## Formation energy, density, mean nearest-neighbour distance and density of states near the Fermi level of crystals of space group P-6m2

The table below lists the formation energy, density, mean nearest-neighbour distance and density of states near the Fermi level of 9 crystals of space group P-6m2, calculated with PBE in SIESTA 5.4.2. Keep in mind that PBE tends to give slightly too large volumes, and therefore slightly too low densities.

```
crystal	formation energy (eV/atom)	density (g/cm³)	mean nearest-neighbour distance (Å)	DOS within 0.2 eV of the Fermi level (states/eV per atom)
Na2NbZnO4	-1.8234	3.90	2.0424	0.1
Na2TaZnO4	-1.8495	5.15	2.0420	0.1
Na2VZnO4	-1.7304	3.52	1.9608	0.2
W2MoC3	-0.2157	13.13	2.2064	0.2
Na6SeC	0.0834	2.03	2.6945	0.2
ZrHfNi6	-0.4922	9.96	2.5214	0.3
NbMo2CN2	-0.7692	8.55	2.1996	0.3
V6BiSb	0.0834	8.10	2.5832	0.9
NbCo6W	-0.1264	11.10	2.4929	1.0
```

The largest mean nearest-neighbour distance in the table belongs to Na6SeC (2.6945 Å), the smallest to Na2VZnO4 (1.9608 Å). Compare the formation energy and mean nearest-neighbour distance columns: a higher formation energy tends to go with a larger mean nearest-neighbour distance. Na2NbZnO4 and Na2VZnO4 break the rule: Na2VZnO4 has a higher formation energy (-1.7304 eV/atom against -1.8234 eV/atom) and still a smaller mean nearest-neighbour distance (1.9608 Å against 2.0424 Å). Compare Na2VZnO4 1.9608 Å, Na2NbZnO4 2.0424 Å, Na2TaZnO4 2.0420 Å: one element moves down its group, yet the mean nearest-neighbour distance changes direction along the way.